The table lists band gaps for 6 crystals of space group Cmmm that contain oxygen, calculated at the PBEsol level with PySCF 2.15.1. Mean atomic masses are taken from the formulas rather than computed.

| crystal | band gap (eV) | mean atomic mass (u) |
|---|---|---|
| ZrSiO4 | 1.31 | 30.55 |
| NbVO4 | 0.00 | 34.64 |
| GeSnO4 | 0.76 | 42.56 |
| HfSiO4 | 1.69 | 45.10 |
| ZrSnO4 | 2.00 | 45.66 |
| HfSnO4 | 2.19 | 60.20 |

A larger band gap tends to go with a higher mean atomic mass. One departure: ZrSiO4 exceeds NbVO4 in band gap (1.31 eV against 0.00 eV), while its mean atomic mass of 30.55 u is lower than the 34.64 u of NbVO4. The band gap is largest for HfSnO4, at 2.19 eV, and smallest for NbVO4, at 0.00 eV.